### Density and density of states near the Fermi level of selected crystals that contain fluorine

For 10 crystals that contain fluorine we give the density and density of states near the Fermi level. All values were computed with r2SCAN+D3(BJ) using VASP 6.6.1.

```
crystal             density (g/cm³)  DOS within 0.2 eV of the Fermi level (states/eV per atom)
Li2MgCuF6 (P4/mmm)              3.1                                                      0.113
HgSiF6 (P4/mmm)                 3.9                                                      0.084
HgGeF6 (P4/mmm)                 4.4                                                      0.104
HgSnF6 (P4/mmm)                 4.5                                                      0.108
HgPbF6 (P4/mmm)                 5.2                                                      0.125
CuF (I4/mmm)                    6.0                                                      0.451
AgF (I4/mmm)                    7.0                                                      0.242
HgF (zinc blende)               8.5                                                      0.389
HgF (rock salt)                10.5                                                      0.429
HgF (wurtzite)                 10.6                                                      0.265
```

On the whole, the density of states near the Fermi level is higher where the density is higher. The tendency does not hold for HgF (wurtzite) and CuF. Although HgF (wurtzite) has the higher density of the two (10.6 g/cm³, 6.0 g/cm³), its density of states near the Fermi level of 0.265 states/eV per atom is lower than the 0.451 states/eV per atom of CuF. The tendency also fails for HgGeF6 and Li2MgCuF6. Although HgGeF6 has the higher density of the two (4.4 g/cm³, against 3.1 g/cm³ for Li2MgCuF6), its density of states near the Fermi level is lower: 0.104 states/eV per atom as opposed to 0.113 states/eV per atom. Of all the entries, HgF (wurtzite) has the highest density, at 10.6 g/cm³. The lowest is that of Li2MgCuF6, at 3.1 g/cm³. In the series HgSiF6 3.9 g/cm³, HgGeF6 4.4 g/cm³, HgSnF6 4.5 g/cm³, HgPbF6 5.2 g/cm³, only one element changes, going down a group, and the density rises at each step.